# Crystals of space group I-4m2 that contain ruthenium compared by lattice parameter c, maximum zone-centre phonon frequency without LO shift, elastic constant C11 and density

Each row is one of 8 crystals of space group I-4m2 that contain ruthenium, with its calculated lattice parameter c, maximum zone-centre phonon frequency without LO shift, elastic constant C11 and density. The method was SevenNet-0, and the program was SevenNet 0.13.0.

| crystal | c (Å) | max. phonon at Γ, no LO shift (cm⁻¹) | C11 (GPa) | density (g/cm³) |
|---|---|---|---|---|
| ZrVRuSi2 | 10.66 | 523 | 183.44 | 6.49 |
| ZrNiRuSi2 | 9.68 | 475 | 199.96 | 6.88 |
| HfNiRuSi2 | 9.60 | 499 | 201.79 | 8.97 |
| ZrPtRuSi2 | 9.59 | 495 | 217.02 | 9.29 |
| ZrCoRuSi2 | 9.57 | 463 | 221.57 | 6.95 |
| NbAl2Ru | 8.17 | 294 | 162.94 | 6.63 |
| TaAl2Ru | 7.99 | 298 | 196.20 | 9.03 |
| CoNiCuRu | 7.25 | 227 | 234.37 | 9.88 |

The highest elastic constant C11 belongs to CoNiCuRu (234.37 GPa), and the lowest elastic constant C11 to NbAl2Ru (162.94 GPa). Density and elastic constant C11 go together, as a rule. A higher density mostly comes with a higher elastic constant C11. Exceptions exist. Take TaAl2Ru: its density, 9.03 g/cm³, is higher than that of ZrCoRuSi2, 6.95 g/cm³. Yet its elastic constant C11, 196.20 GPa, is lower than that of ZrCoRuSi2, 221.57 GPa.